**Crystals of three elements, longitudinal speed of sound and bulk modulus**

The table below lists 8 crystals of three elements with their longitudinal speed of sound and bulk modulus. All values were calculated with GFN1-xTB in tblite.

```
crystal	structure	longitudinal speed of sound (km/s)	bulk modulus (GPa)
HfSi5N8	F-43m	8.16	207
Al5As2P3	I-4m2	6.27	69
Mo6SbSe8	R-3	3.75	59
Al3As2P	Cc	5.74	69
Al2AsP	Pmmn	5.96	88
GaAlAs2	P3m1	4.73	61
Ga2InP3	P6_3mc	5.39	72
HfW3Se8	P1	2.82	42
```

On the whole, a higher bulk modulus tends to come with a higher longitudinal speed of sound. This does not hold for Ga2InP3 and Al5As2P3. The bulk modulus of Ga2InP3 is higher (72 GPa against 69 GPa), but its longitudinal speed of sound of 5.39 km/s is lower than the 6.27 km/s of Al5As2P3. The highest longitudinal speed of sound in the table belongs to HfSi5N8, with 8.16 km/s, and the lowest to HfW3Se8, with 2.82 km/s.